Using FLEUR with PBEsol, the minimum direct gap and effective electron mass were calculated for 14 crystals that contain antimony, and the table below presents them side by side. The structures used here were not relaxed with the same method but had been relaxed beforehand with r2SCAN. Mean atomic mass is included for comparison, but it comes from the formula and not from the calculations.

<table>
<tr><th>crystal</th><th>structure</th><th>minimum direct gap (eV)</th><th>mean atomic mass (u)</th><th>electron mass (mₑ)</th></tr>
<tr><td>KSbO3</td><td>R-3</td><td>3.155</td><td>42</td><td>0.43</td></tr>
<tr><td>TlSbO3</td><td>R-3</td><td>2.562</td><td>75</td><td>0.76</td></tr>
<tr><td>Li3Sb</td><td>P6_3/mmc</td><td>1.758</td><td>36</td><td>0.28</td></tr>
<tr><td>Li2ScSbS4</td><td>C2/m</td><td>1.375</td><td>39</td><td>0.83</td></tr>
<tr><td>RbLi2Sb</td><td>Heusler</td><td>1.361</td><td>55</td><td>0.42</td></tr>
<tr><td>CsLi2Sb</td><td>Heusler</td><td>1.186</td><td>67</td><td>0.38</td></tr>
<tr><td>Sr4Sb2O</td><td>I4/mmm</td><td>1.064</td><td>87</td><td>0.21</td></tr>
<tr><td>LiSbS2</td><td>P3m1</td><td>0.925</td><td>48</td><td>0.84</td></tr>
<tr><td>NaLi2LaSb2</td><td>P-3m1</td><td>0.887</td><td>70</td><td>0.37</td></tr>
<tr><td>K3Sb</td><td>Fm-3m</td><td>0.735</td><td>60</td><td>0.11</td></tr>
<tr><td>Al2SbAs</td><td>P-4m2</td><td>0.623</td><td>63</td><td>0.12</td></tr>
<tr><td>K3Sb</td><td>P6_3/mmc</td><td>0.413</td><td>60</td><td>0.10</td></tr>
<tr><td>Na3Sb</td><td>P6_3/mmc</td><td>0.405</td><td>48</td><td>0.06</td></tr>
<tr><td>InAlSb2</td><td>P3m1</td><td>0.304</td><td>96</td><td>0.03</td></tr>
</table>

A general trend links the two properties, in that a larger effective electron mass usually comes with a larger minimum direct gap. A counterexample is provided by LiSbS2, whose effective electron mass of 0.84 mₑ is larger than the 0.28 mₑ of Li3Sb, while its minimum direct gap (0.925 eV) is nevertheless smaller than the 1.758 eV of Li3Sb. The effective electron mass ranges from 0.03 mₑ for InAlSb2 up to 0.84 mₑ for LiSbS2, so these two crystals mark the smallest and the largest effective electron mass in the table.